Calculated effective electron mass and mean nearest-neighbour distance: crystals of space group I4/mcm

Here 8 crystals of space group I4/mcm are listed with effective electron mass and mean nearest-neighbour distance. These values were calculated in SIESTA with LDA.

```json
[
  {"crystal": "CaZrO3", "electron mass (mₑ)": 0.871, "mean nearest-neighbour distance (Å)": 2.1335},
  {"crystal": "SrHfO3", "electron mass (mₑ)": 0.610, "mean nearest-neighbour distance (Å)": 2.1511},
  {"crystal": "KHF2", "electron mass (mₑ)": 0.555, "mean nearest-neighbour distance (Å)": 1.5203},
  {"crystal": "BaZrO3", "electron mass (mₑ)": 0.475, "mean nearest-neighbour distance (Å)": 2.2292},
  {"crystal": "MgHfO3", "electron mass (mₑ)": 0.326, "mean nearest-neighbour distance (Å)": 2.0777},
  {"crystal": "SrSnO3", "electron mass (mₑ)": 0.290, "mean nearest-neighbour distance (Å)": 2.1526},
  {"crystal": "RbInTe2", "electron mass (mₑ)": 0.248, "mean nearest-neighbour distance (Å)": 3.0251},
  {"crystal": "KInTe2", "electron mass (mₑ)": 0.237, "mean nearest-neighbour distance (Å)": 3.0050}
]
```

- The mean nearest-neighbour distance and the effective electron mass tend to move in opposite directions in this table.
- The tendency fails for CaZrO3 and KHF2. The mean nearest-neighbour distance is 2.1335 Å for CaZrO3 and 1.5203 Å for KHF2. The effective electron mass is 0.871 mₑ for CaZrO3 and 0.555 mₑ for KHF2, so that of CaZrO3 is larger.
- SrHfO3 and MgHfO3 likewise run against the tendency. The mean nearest-neighbour distance of SrHfO3, 2.1511 Å, is larger than that of MgHfO3, 2.0777 Å. The effective electron mass of SrHfO3, 0.610 mₑ, is still larger than that of MgHfO3, 0.326 mₑ.
- The mean nearest-neighbour distance ranges from 1.5203 Å for KHF2 to 3.0251 Å for RbInTe2.
- The mean nearest-neighbour distance hardly separates CaZrO3 (2.1335 Å) from SrHfO3 (2.1511 Å). The effective electron mass does, at 0.871 mₑ against 0.610 mₑ.